# Calculated electron affinity and minimum direct gap for sheets that contain selenium

The table lists electron affinity and minimum direct gap for 7 sheets that contain selenium, calculated with LAK in VASP. Geometries come from a prior relaxation with rev-vdW-DF2.

| crystal | form | electron affinity (eV) | minimum direct gap (eV) |
|---|---|---|---|
| GeSe | 4 layers | 3.5 | 1.31 |
| PtSn3Se8 | single layer | 4.8 | 1.38 |
| Ge2SeS | 3 layers | 3.4 | 1.60 |
| CdPSe3 | single layer | 3.9 | 2.44 |
| Sn2SeS | single layer | 3.0 | 1.55 |
| ZrSe2 | 4 layers | 5.2 | 1.51 |
| SnSe | single layer | 3.0 | 1.34 |

The largest minimum direct gap belongs to CdPSe3, at 2.44 eV. The smallest minimum direct gap belongs to GeSe, at 1.31 eV. No clear link between minimum direct gap and electron affinity appears in these data.